# Defect formation energy, outward shift of the neighbours and maximum shift of a host atom of hafnium vacancies

This table covers 11 hafnium vacancies. For each, the defect formation energy, outward shift of the neighbours and maximum shift of a host atom were computed with SevenNet-l3i5. SevenNet was used.

| crystal | crystal structure | defect | defect formation energy (eV) | mean outward shift of neighbours (Å) | max. shift of a host atom (Å) |
|---|---|---|---|---|---|
| HfTiO4 | P2_1 | Hf vacancy, cell of 23 atoms | 14.65 | 0.33 | 1.12 |
| Hf2TiNbO8 | C2/m | Hf vacancy, cell of 35 atoms | 7.22 | 0.17 | 0.21 |
| HfC | P6_3/mmc | Hf vacancy, cell of 31 atoms | 6.76 | 0.14 | 0.15 |
| Hf3CN2 | Immm | Hf vacancy (site 2 of 2), cell of 29 atoms | 3.46 | 0.13 | 0.16 |
| ZrHfN2 | P-6m2 | Hf vacancy, −1.2% biaxial strain in the (0001) plane, cell of 35 atoms | 3.72 | 0.10 | 0.11 |
| Hf3TiN4 | Pm-3m | Hf vacancy, cell of 31 atoms | 2.70 | 0.07 | 0.08 |
| ZrHfSe4 | – | Hf vacancy, sheet, cell of 35 atoms | 6.70 | 0.07 | 0.11 |
| Hf3Ni2Si3 | Cmcm | Hf vacancy (16-fold site), cell of 47 atoms | 3.22 | -0.01 | 0.10 |
| HfFe2 | cubic Laves | Hf vacancy, cell of 23 atoms | 1.60 | -0.01 | 0.20 |
| HfNbS4 | – | Hf vacancy, sheet, cell of 35 atoms | 5.39 | -0.01 | 0.18 |
| HfSi | Pnma | Hf vacancy, cell of 31 atoms | 3.47 | -0.07 | 0.11 |

In most cases, a larger outward shift of the neighbours goes with a higher defect formation energy. Exceptions may occur. Against this tendency, the defect formation energy of the Hf vacancy in Hf3CN2 (3.46 eV) is lower than that of the Hf vacancy in HfNbS4 (5.39 eV), although the Hf vacancy in Hf3CN2 has a larger outward shift of the neighbours (0.13 Å against -0.01 Å). A mean outward shift of the neighbours of 0.19 Å is obtained for the 3 crystals that contain titanium. The remaining crystals give 0.04 Å.

The defect energies are for neutral defects, with atoms exchanged with the pure elements.